The formation energy, density and volume per atom of crystals of three elements

For this comparison I took 8 crystals of three elements and calculated their formation energy, density and volume per atom with SCAN, using VASP 6.6.1. I include the mean atomic mass for reference. It depends only on the formula.

```
crystal         structure  formation energy (eV/atom)  density (g/cm³)  mean atomic mass (u)  volume per atom (Å³)
TaNbO5             Pmn2_1                     -3.0246              6.1                 50.55                  13.8
CsCdBr3  cubic perovskite                     -1.5595              4.8                 97.01                  33.8
TaVN2               P-6m2                     -1.2876             11.2                 64.98                   9.7
TiMoSi2              Pmm2                     -0.3716              5.8                 50.00                  14.4
TaVSi2               Pmmm                     -0.2313              8.5                 72.02                  14.1
KInSn        half-Heusler                     -0.1722              4.5                 90.88                  33.4
TiWSi4               Amm2                     -0.1450              6.9                 57.34                  13.8
SiGeSn2              Pmm2                      0.1400              5.0                 84.53                  27.8
```

Crystals with a higher density mostly turn out to have a smaller volume per atom. The rule does not hold for TaVSi2 compared with TaNbO5. Its density is higher (8.5 g/cm³ versus 6.1 g/cm³), but its volume per atom is larger (14.1 Å³ versus 13.8 Å³). Why is TaVSi2 denser than TaNbO5 when its volume per atom is larger? Its atoms are heavier on average, 72.02 u compared with 50.55 u. Density is simply the mean atomic mass divided by the volume per atom, and here the mass wins. Of all the crystals in the table, TaVN2 has the highest density, 11.2 g/cm³. The lowest density, 4.5 g/cm³, belongs to KInSn. Averaging the density gives 8.6 g/cm³ for the 3 crystals that contain tantalum and 5.4 g/cm³ for all the others.